**Calculated mean nearest-neighbour distance, band gap, density and formation energy for crystals that contain magnesium**

For 7 crystals that contain magnesium, the mean nearest-neighbour distance, band gap, density and formation energy were calculated with LDA using SIESTA 5.4.2, and the results are collected in the table below.

\begin{tabular}{lrrrrr}
\hline
crystal & structure & mean nearest-neighbour distance (Å) & band gap (eV) & density (g/cm³) & formation energy (eV/atom) \\
\hline
Mg3H3N & Pm-3m & 2.09 & 3.34 & 2.04 & -0.710 \\
Li2MgO2 & P-3m1 & 1.94 & 5.28 & 2.85 & -2.525 \\
K2Mg5Sn3 & I4/mmm & 3.04 & 0.00 & 3.40 & -0.274 \\
Mg2Sc2Te2S3 & P-3m1 & 2.53 & 1.45 & 3.66 & -1.321 \\
Mg2GeSe2O2 & Cm & 2.01 & 0.26 & 3.81 & -1.535 \\
Mg2CdSe2S & Cmc2\_1 & 2.49 & 2.13 & 3.86 & -1.093 \\
MgCdS2 & P4/mmm & 2.64 & 0.00 & 4.54 & -1.153 \\
\hline
\end{tabular}

As the formation energy becomes higher, the mean nearest-neighbour distance mostly becomes larger too, with some exceptions. The trend does not hold everywhere. Compare Mg3H3N and Mg2Sc2Te2S3, with a formation energy of -0.710 eV/atom and -1.321 eV/atom respectively. Although Mg3H3N has the higher formation energy, its mean nearest-neighbour distance of 2.09 Å is smaller than the 2.53 Å found for Mg2Sc2Te2S3. The highest formation energy here is that of K2Mg5Sn3, -0.274 eV/atom, and the lowest is found for Li2MgO2, -2.525 eV/atom. Calculations with LDA normally underestimate the volume slightly, and therefore overestimate the density slightly.